This table gives calculated values of ionisation energy and band gap for 10 films that contain sulfur. The calculations were done with HSE06@PBE in GPAW. Before these calculations, the crystal structures were relaxed with a different method, r2SCAN.

| crystal | crystal structure | film | ionisation energy (eV) | band gap (eV) |
|---|---|---|---|---|
| ZnS(10-10) | wurtzite | 13.1 Å | 6.79 | 3.42 |
| CdZnS2(11-20) | R3m | 5.9 Å | 6.68 | 3.03 |
| ZrHfS4(100) | I-4m2 | 10.1 Å | 6.67 | 2.00 |
| Cd2HgSeS2(010) | Cm | 6.2 Å | 6.28 | 2.19 |
| YTlS2(11-20) | R-3m | 4.0 Å | 6.03 | 3.37 |
| CdPbSeS(11-20) | P3m1 | 8.1 Å | 5.87 | 2.11 |
| TlS(101) | I4/mcm | 10.2 Å | 5.40 | 1.95 |
| Pb2SeS(110) | P4/mmm | 12.0 Å | 4.78 | 1.71 |
| SrSnS2(010) | P2_1/c | 17.5 Å | 4.21 | 2.14 |
| LaHS(100) | P4/nmm | 16.3 Å | 4.15 | 1.42 |

As a rule, crystals with a higher ionisation energy also have a larger band gap, though there are exceptions. Compare ZrHfS4(100) with YTlS2(11-20). Although ZrHfS4(100) has the higher ionisation energy of the two (6.67 eV and 6.03 eV), its band gap of 2.00 eV is smaller than the 3.37 eV of YTlS2(11-20). TlS(101) and SrSnS2(010) form another exception: TlS(101) has the higher ionisation energy (5.40 eV against 4.21 eV), yet its band gap of 1.95 eV is smaller than that of SrSnS2(010), which is 2.14 eV.